The table lists the maximum atomic spin moment and c-axis product of resistivity and mean free path of 14 crystals that contain cobalt, calculated with PBE in VASP.

```
crystal            max. spin moment of an atom (μB)  c-axis product of resistivity and mean free path (×10⁻¹⁶ Ω m²)
FeCoPt (P3m1)                                  2.80                                                          12.068
Fe2CoNi2 (I4/mmm)                              2.80                                                          11.246
AlFe2Co3 (P-3m1)                               2.78                                                          15.989
Co2PtRh (R-3m)                                 1.93                                                           8.883
Co2NiRh (P3m1)                                 1.77                                                           9.889
Co2NiIr (P3m1)                                 1.75                                                          10.921
Co2NiCu (R-3m)                                 1.65                                                           9.667
CoCu (P3m1)                                    1.65                                                          12.059
CoNiRu (P3m1)                                  1.54                                                           9.315
Co2NiRu (P-6m2)                                1.43                                                           8.476
InCo2Sb (P-6m2)                                0.89                                                          14.041
LaCo2As2 (I4/mmm)                              0.79                                                          10.617
TiCo2Ag (P-6m2)                                0.69                                                          16.046
TaCo2Cu (P4/mmm)                               0.17                                                          24.856
```

Across this table, c-axis product of resistivity and mean free path and maximum atomic spin moment are not clearly related. The mean c-axis product of resistivity and mean free path is 9.919 ×10⁻¹⁶ Ω m² among the 6 crystals that contain nickel and 14.320 ×10⁻¹⁶ Ω m² among the rest.